## Formation energy and density across crystals that contain titanium

In this section we look at 10 crystals that contain titanium, whose formation energy and density were calculated with BLYP in VASP and are given in the table below.

```
crystal,formation energy (eV/atom),density (g/cm³)
TiMoCN (R3m),-0.729,6.73
Sr2Ti2P2OF2 (I4/mmm),-2.505,3.95
Ti3TaSi2Ge2 (Pmmm),-0.201,6.52
TiNbSi (P-62m),-0.518,5.62
TiTaSi (P-62m),-0.450,8.66
TiMo5 (P4/mmm),-0.099,8.88
Ti3AlN (Pm-3m),-0.918,4.22
Zr2TiSi2 (P4/mbm),-0.674,5.16
HfTiSi (P-62m),-0.598,7.88
Ti2NbN3 (P-3m1),-1.432,6.16
```

The table suggests that the formation energy generally follows the density: crystals whose density is higher mostly have a formation energy that is higher too. TiMoCN is one case that doesn't fit. Its density of 6.73 g/cm³ is higher than the 5.62 g/cm³ of TiNbSi. Its formation energy of -0.729 eV/atom is lower than the -0.518 eV/atom of TiNbSi.